Net spin moment per atom and density of states near the Fermi level of crystals of space group P-3m1

Table lists 6 crystals of space group P-3m1 with net spin moment per atom and density of states near the Fermi level, calculated with LDA in Quantum ESPRESSO. Structures relaxed beforehand with PBEsol.

```
crystal,net moment per atom (μB),DOS within 0.2 eV of the Fermi level (states/eV per atom)
Co3Cu2,0.93,0.692
Co3Pt2,0.00,2.720
VFeAs2,0.29,0.995
VMnAs2,0.63,0.840
Co3Pd2,0.00,2.768
NbMnAs2,0.51,0.628
```

In most rows a larger net spin moment per atom goes with a lower density of states near the Fermi level. Counterexample: net spin moment per atom of Co3Cu2 is larger than that of NbMnAs2 (0.93 μB, 0.51 μB), yet the density of states near the Fermi level of Co3Cu2 is higher (0.692 states/eV per atom, 0.628 states/eV per atom).